The table below lists minimum direct gap and electronic permittivity for 7 crystals that contain nitrogen. All values are calculated, using r2SCAN+D3(BJ) in the unnamed plane-wave code. Before these runs, the structures were relaxed with a different method, PBEsol.

```json
[
  {"crystal": "Si3N4 (Fd-3m)", "minimum direct gap (eV)": 4.03, "electronic relative permittivity": 4.92},
  {"crystal": "Ge3N4 (Fd-3m)", "minimum direct gap (eV)": 2.69, "electronic relative permittivity": 6.36},
  {"crystal": "Ge3N4 (P6_3/m)", "minimum direct gap (eV)": 2.60, "electronic relative permittivity": 4.81},
  {"crystal": "Ge3N4 (I-43d)", "minimum direct gap (eV)": 2.39, "electronic relative permittivity": 5.35},
  {"crystal": "Sc3InN4 (R-3m)", "minimum direct gap (eV)": 2.06, "electronic relative permittivity": 8.65},
  {"crystal": "Sc3Al2InN6 (Cm)", "minimum direct gap (eV)": 1.63, "electronic relative permittivity": 7.51},
  {"crystal": "Hf3N4 (Fd-3m)", "minimum direct gap (eV)": 1.43, "electronic relative permittivity": 8.03}
]
```

There is a rough inverse trend. A higher electronic permittivity mostly comes with a smaller minimum direct gap. Ge3N4 (P6_3/m) and Si3N4 are a counterexample. With 4.92 against 4.81, Si3N4 has the higher electronic permittivity. But its minimum direct gap is larger: 4.03 eV, against 2.60 eV for Ge3N4 (P6_3/m). The minimum direct gap ranges from 1.43 eV for Hf3N4 to 4.03 eV for Si3N4.